**Films with (010) faces: band gap and electron affinity**

Here are calculated band gap and electron affinity for 9 films with (010) faces. The calculations were done with WC in SIESTA 5.4.2. The crystal structures were relaxed with PBEsol before these calculations.

| crystal | crystal structure | film | band gap (eV) | electron affinity (eV) |
|---|---|---|---|---|
| Ba2LaNbO6(010) | C2/m | 6.1 Å | 2.8 | 1.6 |
| GaAgAsBr(010) | Cc | 12.5 Å | 0.8 | 4.0 |
| Ge5Sn(010) | Imm2 | 6.2 Å, H-capped | 0.7 | 3.6 |
| AlGa2Sb2As(010) | Imm2 | 4.2 Å | 1.2 | 3.7 |
| ZnCdHgTe3(010) | Imm2 | 6.7 Å | 1.5 | 3.6 |
| SiC(010) | Cm | 5.9 Å | 0.2 | 4.6 |
| Si4GeSn(010) | Cm | 6.0 Å, H-capped | 1.4 | 3.3 |
| In3SbAsP(010) | Cm | 8.7 Å | 1.1 | 3.7 |
| Ga2Se3(010) | – | 12 Å, Se at the surface | 1.3 | 3.9 |

I see a general tendency for a larger electron affinity to go with a smaller band gap. One case against the trend: for Ga2Se3(010) the electron affinity is 3.9 eV and the band gap is 1.3 eV, for Ge5Sn(010) the electron affinity is 3.6 eV and the band gap is 0.7 eV. The larger electron affinity here comes with the larger band gap.